For 7 point defects in crystals that contain selenium I calculated the maximum shift of a host atom and defect formation energy with PBEsol, using the unnamed code, and collected the results below.

<table>
<tr><th>crystal</th><th>crystal structure</th><th>defect</th><th>max. shift of a host atom (Å)</th><th>defect formation energy (eV)</th></tr>
<tr><td>MgZnSe2</td><td>Cm</td><td>Se vacancy (next to 4 Zn), +0.8% biaxial strain in the (10-10) plane, cell of 31 atoms</td><td>0.78</td><td>3.5</td></tr>
<tr><td>ZnBeTeSe</td><td>Pmm2</td><td>Be-on-Te antisite, cell of 32 atoms</td><td>0.67</td><td>4.1</td></tr>
<tr><td>Cr3Se4</td><td>P-1</td><td>Se-on-Cr antisite (site 2 of 2), cell of 28 atoms</td><td>0.56</td><td>3.0</td></tr>
<tr><td>CdSn3Se4</td><td>R-3m</td><td>Se-on-Sn antisite (site 2 of 2), cell of 32 atoms</td><td>0.30</td><td>1.7</td></tr>
<tr><td>Lu4Se3S</td><td>Pm-3m</td><td>S-on-Se antisite, cell of 32 atoms</td><td>0.14</td><td>-0.8</td></tr>
<tr><td>SnPb4TeSe4</td><td>Cm</td><td>Pb-on-Se antisite (site 2 of 4), cell of 30 atoms</td><td>0.08</td><td>2.7</td></tr>
<tr><td>Pb2TeSe</td><td>C2/m</td><td>Se vacancy (site 2 of 2), cell of 35 atoms</td><td>0.06</td><td>2.3</td></tr>
</table>

Of all the crystals here, the Se vacancy in Pb2TeSe has the smallest maximum shift of a host atom, 0.06 Å, and the Se vacancy in MgZnSe2 the largest, 0.78 Å. Defect formation energy and maximum shift of a host atom tend to move together here. The crystals with a higher defect formation energy mostly show a larger maximum shift of a host atom. Compare the Pb-on-Se antisite in SnPb4TeSe4 and the Se-on-Sn antisite in CdSn3Se4: the Pb-on-Se antisite in SnPb4TeSe4 has a defect formation energy of 2.7 eV and the Se-on-Sn antisite in CdSn3Se4 one of 1.7 eV, so the Pb-on-Se antisite in SnPb4TeSe4 has the higher defect formation energy. Its maximum shift of a host atom is smaller, though: 0.08 Å for the Pb-on-Se antisite in SnPb4TeSe4, 0.30 Å for the Se-on-Sn antisite in CdSn3Se4. All defects here are neutral. Their energies are for atoms exchanged with the pure elements.